Effective electron mass and minimum direct gap across crystals of space group R3m

Below are 11 crystals of space group R3m. The effective electron mass and minimum direct gap in the table come from PBEsol calculations run in FLEUR. These runs start from structures that had already been relaxed with PBE. The calculations do not produce the mean atomic mass. It is taken from the formula.

<table>
<tr><th>crystal</th><th>mean atomic mass (u)</th><th>electron mass (mₑ)</th><th>minimum direct gap (eV)</th></tr>
<tr><td>KNbO3</td><td>36.0</td><td>0.893</td><td>3.3</td></tr>
<tr><td>PbTiO3</td><td>60.6</td><td>1.313</td><td>2.5</td></tr>
<tr><td>Al2AsP</td><td>40.0</td><td>0.317</td><td>2.0</td></tr>
<tr><td>CuSbSO</td><td>58.3</td><td>0.568</td><td>1.4</td></tr>
<tr><td>Mg2Zn3O5</td><td>32.5</td><td>0.213</td><td>1.2</td></tr>
<tr><td>ScInN2</td><td>46.9</td><td>0.191</td><td>1.2</td></tr>
<tr><td>LiCuIBr</td><td>69.3</td><td>0.232</td><td>1.1</td></tr>
<tr><td>MgPbSeS</td><td>85.6</td><td>0.274</td><td>1.0</td></tr>
<tr><td>AlInCdO4</td><td>45.5</td><td>0.201</td><td>1.0</td></tr>
<tr><td>ZnCdTe2</td><td>108.2</td><td>0.054</td><td>0.5</td></tr>
<tr><td>Al2SbAs</td><td>62.7</td><td>0.077</td><td>0.3</td></tr>
</table>

There is a tendency for the minimum direct gap to be larger where the effective electron mass is larger. The trend breaks for MgPbSeS and ScInN2. Although MgPbSeS has the larger effective electron mass of the two (0.274 mₑ and 0.191 mₑ), its minimum direct gap is smaller, at 1.0 eV against 1.2 eV. Split the table into the 5 crystals that contain oxygen and the others: the mean effective electron mass is 0.638 mₑ for the first group and 0.191 mₑ for the second.